## Crystals of space group P-42m that contain gold: formation energy, lattice parameter a and density

This page collects calculated formation energy, lattice parameter a and density for 9 crystals of space group P-42m that contain gold. The calculations used PET-OMat-S as implemented in UPET 0.3.1.

| crystal | formation energy (eV/atom) | a (Å) | density (g/cm³) |
|---|---|---|---|
| Cu2AuAsS4 | -0.08 | 5.47 | 5.459 |
| Ag2AuAsS4 | 0.00 | 5.66 | 5.528 |
| Al5Ga3Au4 | -0.37 | 6.11 | 8.261 |
| Al5In3Au4 | -0.34 | 6.28 | 8.485 |
| Zn3Al5Au4 | -0.32 | 6.15 | 8.255 |
| Cu2AuAsSe4 | -0.07 | 5.77 | 6.290 |
| Li2AuAsS4 | -0.50 | 5.56 | 4.027 |
| Al5Au4Sn3 | -0.29 | 6.34 | 8.411 |
| Ga2Au4Sn4BiSb | -0.12 | 6.67 | 9.491 |

The density mostly follows the lattice parameter a. A crystal whose lattice parameter a is larger usually also has a higher density. The tendency does not hold for Zn3Al5Au4 and Al5Ga3Au4. With a lattice parameter a of 6.15 Å against 6.11 Å, Zn3Al5Au4 still has a density of 8.255 g/cm³, which is lower than the 8.261 g/cm³ of Al5Ga3Au4.